Using SevenNet with SevenNet-l3i5, we obtained the outward shift of the neighbours, defect formation energy and maximum shift of a host atom of 12 oxygen vacancies in crystals that contain oxygen, listed below.

```
crystal    crystal structure                                               defect  mean outward shift of neighbours (Å)  defect formation energy (eV)  max. shift of a host atom (Å)
Bi13O20                  I23            O vacancy (3-fold site), cell of 32 atoms                                   0.4                          0.07                           0.43
K2O             antifluorite                          O vacancy, cell of 47 atoms                                   0.2                          0.13                           0.23
SnO2                P4_2/mnm                          O vacancy, cell of 23 atoms                                   0.0                          1.76                           0.08
ZnPt3O6                 Cmmm            O vacancy (4-fold site), cell of 29 atoms                                   0.0                          2.43                           0.18
MgAlGaO4                 R3m           O vacancy (next to 3 Ga), cell of 27 atoms                                  −0.2                          3.48                           0.21
ZrHfCd2O6                 R3            O vacancy (4-fold site), cell of 29 atoms                                  −0.2                          3.49                           0.61
GeSnO4                I4_1md  O vacancy (next to 2 Ge and 1 Sn), cell of 35 atoms                                   0.0                          3.89                           0.28
Ga3PO7                   R3m            O vacancy (2-fold site), cell of 32 atoms                                  −0.2                          4.27                           0.43
HfTi3O8                 Cmmm            O vacancy (site 3 of 3), cell of 23 atoms                                   0.3                          4.43                           0.39
TaNbO5                    Pm           O vacancy (next to 2 Ta), cell of 27 atoms                                   0.1                          4.65                           0.32
AlGa3O6                   Cm            O vacancy (site 4 of 6), cell of 29 atoms                                   0.0                          5.14                           0.39
Zr3HfO8                 Immm            O vacancy (site 3 of 3), cell of 23 atoms                                   0.1                          6.68                           0.09
```

The maximum shift of a host atom is largest for the O vacancy in ZrHfCd2O6 (0.61 Å) and smallest for the O vacancy in SnO2 (0.08 Å). Across these crystals, the maximum shift of a host atom gives little guide to the defect formation energy. The defects are neutral, and their energies refer to atoms exchanged with the pure elements.